**Calculated elastic constant C33, volume per atom and bulk modulus for crystals that contain titanium**

The table lists elastic constant C33, volume per atom and bulk modulus for 18 crystals that contain titanium. All values were calculated at the MACE-MPA-0 level with MACE 0.3.16.

| crystal | structure | C33 (GPa) | volume per atom (Å³) | bulk modulus (GPa) |
|---|---|---|---|---|
| TiSiO4 | P-42_1m | 577 | 9.211 | 249 |
| Zr3Ti4N7 | R3m | 426 | 10.715 | 256 |
| LaTi2TaO8 | I-4m2 | 384 | 13.451 | 173 |
| TiVCrN3 | P3m1 | 381 | 8.826 | 244 |
| Ca2TiSiO6 | P4/mmm | 320 | 10.506 | 194 |
| Eu2ZrTiO6 | P4/mmm | 314 | 13.557 | 166 |
| Ti2V2SiGe | P4mm | 314 | 14.686 | 148 |
| TiRuO4 | P-42_1m | 299 | 10.820 | 210 |
| TiNb3Co8 | P-4m2 | 297 | 12.712 | 217 |
| Ti2MnZnO6 | R3 | 254 | 11.068 | 175 |
| LiTiO3 | P4mm | 222 | 11.950 | 113 |
| TiNiSi4 | P4/mmm | 212 | 14.874 | 135 |
| Sr2TiO4 | I4/mmm | 203 | 14.001 | 120 |
| Ti3NiPt2Ge3 | I-4m2 | 203 | 17.164 | 151 |
| Ti2InGe | P6_3/mmc | 148 | 19.184 | 97 |
| Ti4Cu3Ir | P4/mmm | 143 | 14.633 | 136 |
| TiHgB2O6 | R-3 | 124 | 10.887 | 112 |
| TiBe2GeO6 | R3 | 46 | 9.691 | 73 |

A higher elastic constant C33 mostly goes with a higher bulk modulus here. An example against the trend: LaTi2TaO8 has an elastic constant C33 of 384 GPa, TiNb3Co8 one of 297 GPa. The bulk modulus of LaTi2TaO8 is 173 GPa, which is lower than 217 GPa for TiNb3Co8. The highest bulk modulus in the table belongs to Zr3Ti4N7, at 256 GPa. The lowest belongs to TiBe2GeO6, at 73 GPa. The 4 crystals that contain germanium have a mean bulk modulus of 117 GPa. The others average 179 GPa.